Point defects in crystals that contain ruthenium: change in volume per atom, distance to the site's neighbours, maximum atomic spin moment and density of states near the Fermi level

Each row of the table is one of 8 point defects in crystals that contain ruthenium. The columns give the change in volume per atom, distance to the site's neighbours, maximum atomic spin moment and density of states near the Fermi level. These are results of PBEsol calculations in the unnamed plane-wave code.

| crystal | crystal structure | defect | change in volume (%) | mean distance to neighbours (Å) | max. spin moment of an atom (μB) | DOS within 0.4 eV of the Fermi level (states/eV per atom) |
|---|---|---|---|---|---|---|
| Co3IrRu | Cm | 14.3% Cu | -0.2 | 2.55 | 1.30 | 1.44 |
| CoRu | P4/mmm | Cu-doped, cell of 32 atoms | -0.5 | 2.56 | 0.38 | 1.43 |
| CoNiRu2 | Pmmm | 25% Fe | -2.6 | 2.53 | 2.32 | 1.33 |
| CoRu6Mo3 | P3m1 | 11.1% Cr | -0.9 | 2.72 | 1.33 | 1.02 |
| Mn2PtRuP2 | Pmn2_1 | 25% Co | -0.9 | 2.29 | 2.95 | 0.51 |
| Al6Co3NiRu2 | Pmmm | Ga-doped, cell of 24 atoms | 0.1 | 2.66 | 0.17 | 0.48 |
| TiRu | CsCl type | 25% Mn | -2.4 | 2.62 | 3.07 | 0.46 |
| SrRuP2O8 | C2/m | 12.5% N | 1.2 | 1.67 | 0.43 | 0.24 |

- Compare the maximum atomic spin moment with the change in volume per atom. Where the maximum atomic spin moment is larger, the change in volume per atom tends to be smaller.
- The tendency does not hold for Co3IrRu with 14.3% Cu and Cu-doped CoRu. The maximum atomic spin moment of Co3IrRu with 14.3% Cu is 1.30 μB, that of Cu-doped CoRu is 0.38 μB. The change in volume per atom of Co3IrRu with 14.3% Cu is -0.2 %, that of Cu-doped CoRu is -0.5 %, so it is larger for Co3IrRu with 14.3% Cu.
- The maximum atomic spin moment ranges from 0.17 μB for Ga-doped Al6Co3NiRu2 to 3.07 μB for TiRu with 25% Mn.
- Split the table into two groups. The 5 crystals that contain cobalt have a mean maximum atomic spin moment of 1.10 μB. The rest have a mean of 2.15 μB.